## Calculated values of band gap, formation energy and volume per atom across crystals of space group P4mm that contain oxygen

Below we give the band gap, formation energy and volume per atom for 12 crystals of space group P4mm that contain oxygen, as calculated with PBEsol in Quantum ESPRESSO.

```
crystal         band gap (eV)  formation energy (eV/atom)  volume per atom (Å³)
CoSbO3                   0.00                      -1.013                  10.9
WSO6                     1.45                      -1.387                  12.0
NaTi2BiO6                2.44                      -2.496                  12.2
PbTiO3                   1.69                      -2.392                  12.7
WSeO6                    0.26                      -1.141                  13.0
BaSrHfTiO6               1.88                      -3.341                  13.2
CrMoO6                   0.00                      -1.735                  13.5
Sr2ZrHfO6                3.46                      -3.399                  14.0
ZrSnO3                   1.28                      -2.493                  14.2
Ba2TiPbO6                1.10                      -2.496                  14.3
Ba2Sr2Zr3HfO12           3.31                      -3.394                  14.3
CsNbO3                   1.63                      -2.541                  17.6
```

With 17.6 Å³, CsNbO3 reaches the largest volume per atom of the set. CoSbO3 marks the other end with 10.9 Å³. The formation energy and the volume per atom run in opposite directions: where the formation energy is higher, the volume per atom is usually smaller.

The trend does not hold for CrMoO6 and NaTi2BiO6. Although the formation energy of CrMoO6 is higher (-1.735 eV/atom against -2.496 eV/atom), its volume per atom is larger (13.5 Å³ against 12.2 Å³). Although the formation energy of Ba2TiPbO6 (-2.496 eV/atom) is close to that of CsNbO3 (-2.541 eV/atom), their volume per atom differs clearly, at 14.3 Å³ and 17.6 Å³. PBEsol usually underestimates band gaps relative to measurement.